Below are the Grüneisen parameter, isotopically pure lattice thermal conductivity at 300 K and Young's modulus of 10 crystals with the half-Heusler structure. They come from PBEsol calculations in VASP.

| crystal | Grüneisen parameter at 300 K | lattice thermal conductivity at 300 K, single isotopes (W/(m K)) | Young's modulus (GPa) |
|---|---|---|---|
| YNiBi | 1.684 | 8.6 | 138 |
| ScNiBi | 1.650 | 11.5 | 150 |
| LuNiSb | 1.647 | 12.3 | 170 |
| ScAuSi | 1.632 | 13.4 | 132 |
| ScAuGe | 1.645 | 15.0 | 118 |
| ZrPtGe | 1.614 | 16.0 | 171 |
| HfPdSn | 1.648 | 16.1 | 166 |
| ZrCoBi | 1.677 | 17.7 | 178 |
| ZrCoAs | 1.612 | 23.0 | 227 |
| TiNiGe | 1.499 | 27.4 | 228 |

In most cases, a higher isotopically pure lattice thermal conductivity at 300 K goes with a higher Young's modulus. An exception is ScAuGe. Its isotopically pure lattice thermal conductivity at 300 K of 15.0 W/(m K) is higher than the 11.5 W/(m K) of ScNiBi. Its Young's modulus of 118 GPa is lower than the 150 GPa of ScNiBi. On average, the Young's modulus is 133 GPa for the 3 crystals that contain scandium. For the rest, it is 183 GPa. The Young's modulus ranges from 118 GPa for ScAuGe to 228 GPa for TiNiGe.